Calculated Poisson's ratio and lattice parameter c of crystals of space group Pmm2 that contain arsenic

The table below gives the Poisson's ratio and lattice parameter c of 11 crystals of space group Pmm2 that contain arsenic, as calculated with r2SCAN in VASP 6.6.1.

| crystal | Poisson's ratio | c (Å) |
|---|---|---|
| In2SbAs | 0.284 | 6.311 |
| In4SbAsP2 | 0.285 | 6.110 |
| In4As3P | 0.285 | 6.046 |
| In2AsP | 0.283 | 5.995 |
| GaInAsP | 0.263 | 5.821 |
| Al4SbAs3 | 0.253 | 5.797 |
| AlInAsP | 0.273 | 5.793 |
| Ga4SbAs3 | 0.233 | 5.767 |
| Al4SbAs2P | 0.255 | 5.729 |
| Al4As3P | 0.255 | 5.618 |
| Ga4As3P | 0.228 | 5.604 |

When one element is exchanged for heavier members of the same group, as in Al4As3P 0.255, Ga4As3P 0.228, In4As3P 0.285, the Poisson's ratio does not rise or fall throughout. Where the lattice parameter c is larger, the Poisson's ratio is mostly higher too.

This does not hold for Ga4SbAs3 and Al4As3P. The lattice parameter c of Ga4SbAs3 is larger (5.767 Å against 5.618 Å), but its Poisson's ratio is lower, at 0.233 against 0.255. The mean Poisson's ratio is 0.279 among the 6 crystals that contain indium and 0.245 among the others.